### The mean nearest-neighbour distance and maximum zone-centre phonon frequency without LO shift of crystals that contain bismuth

We calculated the mean nearest-neighbour distance and maximum zone-centre phonon frequency without LO shift of 13 crystals that contain bismuth. The calculations used PBEsol and were run in VASP.

```json
[
  {"crystal": "AlBiO3", "structure": "P6_3/mmc", "mean nearest-neighbour distance (Å)": 1.966, "max. phonon at Γ, no LO shift (cm⁻¹)": 810.5},
  {"crystal": "GaAu2BiO4", "structure": "P-3m1", "mean nearest-neighbour distance (Å)": 2.074, "max. phonon at Γ, no LO shift (cm⁻¹)": 644.2},
  {"crystal": "Sr2TaBiO6", "structure": "Pmm2", "mean nearest-neighbour distance (Å)": 2.089, "max. phonon at Γ, no LO shift (cm⁻¹)": 776.5},
  {"crystal": "ZnPbBi2O6", "structure": "R3", "mean nearest-neighbour distance (Å)": 2.136, "max. phonon at Γ, no LO shift (cm⁻¹)": 534.3},
  {"crystal": "NaSn2BiO6", "structure": "P4/mmm", "mean nearest-neighbour distance (Å)": 2.172, "max. phonon at Γ, no LO shift (cm⁻¹)": 758.1},
  {"crystal": "AlBBiAs", "structure": "P3m1", "mean nearest-neighbour distance (Å)": 2.278, "max. phonon at Γ, no LO shift (cm⁻¹)": 705.7},
  {"crystal": "GaBiAsP", "structure": "P3m1", "mean nearest-neighbour distance (Å)": 2.509, "max. phonon at Γ, no LO shift (cm⁻¹)": 350.9},
  {"crystal": "BiSb3Te4Se2", "structure": "Cm", "mean nearest-neighbour distance (Å)": 2.952, "max. phonon at Γ, no LO shift (cm⁻¹)": 174.0},
  {"crystal": "Au3Bi", "structure": "Fm-3m", "mean nearest-neighbour distance (Å)": 2.959, "max. phonon at Γ, no LO shift (cm⁻¹)": 85.4},
  {"crystal": "Tl2BiSbSe4", "structure": "C2/m", "mean nearest-neighbour distance (Å)": 2.966, "max. phonon at Γ, no LO shift (cm⁻¹)": 150.3},
  {"crystal": "NaLi2Bi", "structure": "Heusler", "mean nearest-neighbour distance (Å)": 2.997, "max. phonon at Γ, no LO shift (cm⁻¹)": 283.4},
  {"crystal": "Ca2Bi", "structure": "I4/mmm", "mean nearest-neighbour distance (Å)": 3.230, "max. phonon at Γ, no LO shift (cm⁻¹)": 216.0},
  {"crystal": "ThBi", "structure": "NiAs type", "mean nearest-neighbour distance (Å)": 3.241, "max. phonon at Γ, no LO shift (cm⁻¹)": 127.2}
]
```

Crystals with a higher maximum zone-centre phonon frequency without LO shift mostly have a smaller mean nearest-neighbour distance. Compare Ca2Bi with Au3Bi. The maximum zone-centre phonon frequency without LO shift is 216.0 cm⁻¹ for Ca2Bi and 85.4 cm⁻¹ for Au3Bi. The mean nearest-neighbour distance is 3.230 Å for Ca2Bi and 2.959 Å for Au3Bi, so it is larger for the crystal with the higher maximum zone-centre phonon frequency without LO shift. Likewise, NaSn2BiO6 and GaAu2BiO4 run against the tendency. For NaSn2BiO6, the maximum zone-centre phonon frequency without LO shift is 758.1 cm⁻¹ and the mean nearest-neighbour distance is 2.172 Å. For GaAu2BiO4, the values are 644.2 cm⁻¹ and 2.074 Å. So NaSn2BiO6 has the higher maximum zone-centre phonon frequency without LO shift but the larger mean nearest-neighbour distance.